Formation energy, mean nearest-neighbour distance and density of crystals that contain titanium, a worked exercise

The formation energy, mean nearest-neighbour distance and density of 8 crystals that contain titanium appear in the table that follows. They come from calculations with MACE-MPA-0, carried out in MACE. Unlike the other columns, the mean atomic mass needs no calculation beyond the formula itself.

```
crystal	structure	formation energy (eV/atom)	mean nearest-neighbour distance (Å)	mean atomic mass (u)	density (g/cm³)
TiAl2N3	Pmmn	-1.35	2.04	24	4.49
TiSiN2O	P2_1	-1.73	1.72	24	2.76
Sr3Ti2RuO9	P-3m1	-2.84	2.14	40	5.39
Zr2TiVSi8	P2	-0.47	2.54	42	4.70
Ti2NbAl3	P-3m1	-0.27	2.68	45	4.53
Ti4Ni5SiGe2	C2	-0.41	2.48	55	6.74
HfTi2NbSi4	Pmmm	-0.46	2.60	60	6.34
TiAg2WS6	R3	-0.41	2.35	64	5.38
```

The largest mean nearest-neighbour distance in the table belongs to Ti2NbAl3, at 2.68 Å, and the smallest to TiSiN2O, at 1.72 Å. Crystals with a larger mean nearest-neighbour distance tend, on the whole, to have a higher formation energy as well. This does not hold for every pair. Although the mean nearest-neighbour distance of Zr2TiVSi8 (2.54 Å) is larger than that of TiAg2WS6 (2.35 Å), the formation energy of Zr2TiVSi8 is lower: −0.47 eV/atom against −0.41 eV/atom.